**Data set of crystals of space group R3: elastic constant C13, minimum optical phonon frequency and Debye temperature**

The elastic constant C13, minimum optical phonon frequency and Debye temperature listed here for 8 crystals of space group R3 are calculated values. We obtained them with PET-OMat-S in UPET.

```
crystal,C13 (GPa),min. optical phonon at Γ (cm⁻¹),elastic Debye temperature (K)
Ru4SiC3,94,109.64,322
Al5Cu5Ru2,87,78.54,357
Fe2SnPbO6,74,84.32,390
Ag6WSiO8,49,40.73,179
CrFe3O6,125,177.07,641
BaHfTi2O6,92,94.57,406
Co3RuSi3Ge,133,144.23,513
Si3Ge3N8,108,168.56,774
```

The minimum optical phonon frequency ranges from 40.73 cm⁻¹ for Ag6WSiO8 to 177.07 cm⁻¹ for CrFe3O6. Across the table, a higher minimum optical phonon frequency tends to go with a higher elastic constant C13. Fe2SnPbO6 and Al5Cu5Ru2 go against this tendency. Fe2SnPbO6 has the higher minimum optical phonon frequency of the two (84.32 cm⁻¹ against 78.54 cm⁻¹), yet its elastic constant C13 (74 GPa) is lower than that of Al5Cu5Ru2 (87 GPa).